### Table of density and volume per atom for crystals that contain tantalum

Calculations with PBEsol in VASP give the density and volume per atom of the 12 crystals that contain tantalum shown in the table. The mean atomic mass column is derived from the formula of each crystal, not calculated.

```
crystal,structure,mean atomic mass (u),density (g/cm³),volume per atom (Å³)
TiTa2C3,C2/m,74,11.59,10.6
TaWO4,Pmmm,71,10.45,11.4
LuTaO4,P-42_1m,70,9.16,12.7
TaNb5C6,R32,60,7.69,12.9
TaV2BiO10,P4,47,5.81,13.3
TiTa2Al8W,Imm2,67,7.22,15.5
TaNbAl10,P312,45,4.70,16.0
TaGe,NiAs type,127,12.78,16.5
ScTaInC,P-3m1,88,8.87,16.5
TaAsP,C2/m,96,9.49,16.7
Ta3Nb,P4/mmm,159,14.97,17.6
Ta2NbP3,P3m1,91,8.11,18.7
```

The density is highest for Ta3Nb and lowest for TaNbAl10, at 14.97 g/cm³ and 4.70 g/cm³ respectively. Crystals with a higher mean atomic mass tend to have a higher density as well.

Compare Ta2NbP3 and TaWO4: the mean atomic mass is 91 u for Ta2NbP3 and 71 u for TaWO4, so Ta2NbP3 has the higher mean atomic mass. Its density, however, is lower: 8.11 g/cm³ against 10.45 g/cm³. The volume per atom of Ta2NbP3 is 18.7 Å³, that of TaWO4 is 11.4 Å³. This difference outweighs the heavier atoms of Ta2NbP3, and so Ta2NbP3 is less dense than TaWO4.

These results say nothing about whether each crystal can be made, and some of the crystals are known only from calculations.